Here I collect 11 films with (110) faces together with their mean nearest-neighbour distance and minimum direct gap. All values come from my own PBE calculations in VASP.

```
crystal       crystal structure                     film  mean nearest-neighbour distance (Å)  minimum direct gap (eV)
LiZnN(110)         half-Heusler                   10.4 Å                                 2.07                      0.5
InN(110)            zinc blende                    7.1 Å                                 2.13                      0.7
ScAlN2(110)              P4/mmm                    4.3 Å                                 2.05                      1.0
CdS(110)            zinc blende                   10.5 Å                                 2.52                      1.6
AgPS3(110)                 C2/m                    5.7 Å                                 2.12                      1.6
TiO2(110)              I4_1/amd                    4.0 Å                                 1.84                      1.8
CsTl2I3(110)                  –  10 Å, Tl at the surface                                 3.76                      2.1
MgSiN2(110)               I-42d                    4.9 Å                                 1.77                      2.2
HfSnO4(110)                C2/m                   11.3 Å                                 2.03                      2.4
Mg3ZnO4(110)             P4/mmm                    8.5 Å                                 2.12                      2.7
BaCaCl4(110)                  –  10 Å, Ca at the surface                                 2.88                      4.4
```

If we sort the table by minimum direct gap, LiZnN(110) comes at one end with 0.5 eV and BaCaCl4(110) at the other with 4.4 eV. I can make out no clear relation between minimum direct gap and mean nearest-neighbour distance in this table. The 4 crystals that contain nitrogen have a mean minimum direct gap of 1.1 eV, the others one of 2.4 eV.